**Computed distance to the site's neighbours and maximum gap near the Fermi level for a set of point defects in crystals that contain nitrogen**

The data set covers 17 point defects in crystals that contain nitrogen. For each of them the distance to the site's neighbours and maximum gap near the Fermi level were calculated in the unnamed plane-wave code with PBEsol, and the results are listed in the table.

<table>
<tr><th>crystal</th><th>crystal structure</th><th>defect</th><th>mean distance to neighbours (Å)</th><th>max. gap near the Fermi level (eV)</th></tr>
<tr><td>NaNO3</td><td>R-3c</td><td>Si-doped, cell of 30 atoms</td><td>1.571</td><td>3.07</td></tr>
<tr><td>CuBC4N4</td><td>P-43m</td><td>As-doped, cell of 40 atoms</td><td>1.649</td><td>2.70</td></tr>
<tr><td>KCSN</td><td>Pbcm</td><td>P-doped, cell of 32 atoms</td><td>1.597</td><td>2.66</td></tr>
<tr><td>AlN</td><td>zinc blende</td><td>Sb-doped, cell of 54 atoms</td><td>2.161</td><td>2.48</td></tr>
<tr><td>MgGeN2</td><td>Pna2_1</td><td>O-doped, cell of 32 atoms</td><td>2.043</td><td>2.34</td></tr>
<tr><td>Si3N4</td><td>P31c</td><td>Pd-doped, cell of 28 atoms</td><td>1.984</td><td>2.11</td></tr>
<tr><td>Ge3N4</td><td>P6_3/m</td><td>O-doped, cell of 42 atoms</td><td>1.922</td><td>1.78</td></tr>
<tr><td>Sc2GaN3</td><td>Cmc2_1</td><td>Mg-doped, cell of 36 atoms</td><td>2.192</td><td>1.22</td></tr>
<tr><td>Y2C3N6</td><td>C2/m</td><td>16.7% As</td><td>1.788</td><td>1.18</td></tr>
<tr><td>Mg3BN3</td><td>P6_3/mmc</td><td>Ga-doped, cell of 56 atoms</td><td>1.739</td><td>1.14</td></tr>
<tr><td>Mg3N2</td><td>P6_3/mmc</td><td>O-doped, cell of 70 atoms</td><td>2.287</td><td>1.12</td></tr>
<tr><td>GaN</td><td>zinc blende</td><td>As-doped, cell of 32 atoms</td><td>2.107</td><td>1.09</td></tr>
<tr><td>Ca2NCl</td><td>R-3m</td><td>Ge-doped, cell of 28 atoms</td><td>2.741</td><td>1.05</td></tr>
<tr><td>YScInN3</td><td>P3m1</td><td>La-doped, cell of 36 atoms</td><td>2.448</td><td>0.92</td></tr>
<tr><td>CuPN2</td><td>I-42d</td><td>12.5% Ge</td><td>2.334</td><td>0.59</td></tr>
<tr><td>Al2Ga4P5N</td><td>C2</td><td>12.5% Ge</td><td>2.291</td><td>0.57</td></tr>
<tr><td>YSc2InN4</td><td>I-4m2</td><td>12.5% Ti</td><td>2.201</td><td>0.47</td></tr>
</table>

The maximum gap near the Fermi level ranges from 0.47 eV for YSc2InN4 with 12.5% Ti up to 3.07 eV for Si-doped NaNO3. A larger distance to the site's neighbours mostly goes together with a smaller maximum gap near the Fermi level in this set, with some exceptions. One departure from this trend is Sb-doped AlN: its distance to the site's neighbours of 2.161 Å is larger than that of Ga-doped Mg3BN3 (1.739 Å), yet its maximum gap near the Fermi level, 2.48 eV, is larger than the 1.14 eV of Ga-doped Mg3BN3.